# Computed defect formation energy and density of states near the Fermi level in hafnium vacancies in crystals that contain nitrogen

The table below lists the defect formation energy and density of states near the Fermi level of 9 hafnium vacancies in crystals that contain nitrogen, which I calculated with r2SCAN in GPAW 26.7.0.

```
crystal     crystal structure                                              defect  defect formation energy (eV)  DOS within 0.4 eV of the Fermi level (states/eV per atom)
Hf2CN                    P2/m          Hf vacancy (site 4 of 4), cell of 23 atoms                         5.918                                                      0.144
ZrHfCN                    R3m                        Hf vacancy, cell of 27 atoms                         5.337                                                      0.164
Hf3CN2                   C2/m          Hf vacancy (site 1 of 4), cell of 23 atoms                         3.707                                                      0.168
HfTi2CN2                P-3m1                        Hf vacancy, cell of 23 atoms                         3.161                                                      0.211
Hf4C3N                  Pm-3m          Hf vacancy (next to 6 C), cell of 31 atoms                         8.430                                                      0.226
Hf4CN3                   R-3m  Hf vacancy (next to 3 C and 3 N), cell of 31 atoms                         4.470                                                      0.227
Zr2Hf2TiN5               C2/m                        Hf vacancy, cell of 29 atoms                         2.015                                                      0.249
HfTi2N3                 P-3m1                        Hf vacancy, cell of 23 atoms                         2.268                                                      0.337
Hf8N5                   P-4m2          Hf vacancy (site 4 of 4), cell of 25 atoms                         1.026                                                      0.449
```

The Hf vacancy in Hf8N5 had the highest density of states near the Fermi level in the table (0.449 states/eV per atom), and the Hf vacancy in Hf2CN had the lowest density of states near the Fermi level (0.144 states/eV per atom). Crystals with a higher defect formation energy mostly had a lower density of states near the Fermi level. The Hf vacancy in Hf4C3N and the Hf vacancy in ZrHfCN did not fit this. The defect formation energy of the Hf vacancy in Hf4C3N was higher (8.430 eV against 5.337 eV), but its density of states near the Fermi level was higher, 0.226 states/eV per atom against 0.164 states/eV per atom.

The defects were neutral, and their energies were for atoms exchanged with the pure elements.